Calculated electron affinity, ionisation energy and minimum direct gap for films that contain arsenic

For 7 films that contain arsenic, the table gives the electron affinity, ionisation energy and minimum direct gap as calculated with r2SCAN+D4 in VASP. The structures were relaxed beforehand with r2SCAN, a different method.

```
crystal        crystal structure    film  electron affinity (eV)  ionisation energy (eV)  minimum direct gap (eV)
InAs(001)                   Pa-3  11.1 Å                     4.4                    5.00                     0.62
AlGa2As3(010)               Imm2   6.0 Å                     4.9                    5.50                     1.00
Ga2AsN(11-20)               P3m1   7.1 Å                     4.3                    5.18                     0.88
Ga3Sb2As(100)              I-4m2   8.5 Å                     4.1                    4.77                     0.69
GaAs(11-20)             wurtzite  10.2 Å                     3.8                    5.35                     1.66
SbAs(11-20)                  R3m  10.1 Å                     4.6                    4.82                     0.26
Al5As3P2(100)              I-4m2   4.0 Å                     3.5                    5.91                     2.51
```

Crystals with a larger minimum direct gap mostly have a higher ionisation energy as well. Compare Ga3Sb2As(100) and InAs(001): the minimum direct gap of Ga3Sb2As(100) is larger (0.69 eV against 0.62 eV), but its ionisation energy is lower (4.77 eV against 5.00 eV). Al5As3P2(100) tops the table in ionisation energy with 5.91 eV, while Ga3Sb2As(100) is at the bottom with 4.77 eV.